The table lists the band gap, formation energy and density of 9 crystals that contain fluorine, calculated with PBE in VASP. Band gaps calculated with PBE are usually smaller than measured ones. PBE usually gives volumes slightly larger than measured, and so densities slightly too low.

```
crystal	band gap (eV)	formation energy (eV/atom)	density (g/cm³)
Hg2AsF (P-6m2)	0.0	-0.4950	8.343
Ag2ClF (R-3m)	0.0	-0.6970	6.100
Ni3O2F4 (Pmn2_1)	0.0	-1.2957	5.027
RbTlF4 (P4/mbm)	2.2	-2.1474	4.974
BiF3 (P6_3/mmc)	5.1	-2.3758	8.251
LiMnF3 (Pccn)	2.3	-2.5891	3.335
ZrWO4F2 (Pmmm)	0.0	-2.6447	4.834
Na2VF6 (C2/m)	0.0	-2.8366	2.701
NaTiTlF6 (F-43m)	3.8	-2.9917	4.175
```

The formation energy and the density mostly rise together across the table. Compare Ni3O2F4 with BiF3: the formation energy is −1.2957 eV/atom against −2.3758 eV/atom, while the density is 5.027 g/cm³ against 8.251 g/cm³, so Ni3O2F4 has the lower density despite the higher formation energy. Hg2AsF has the highest formation energy, −0.4950 eV/atom, while NaTiTlF6 has the lowest, −2.9917 eV/atom.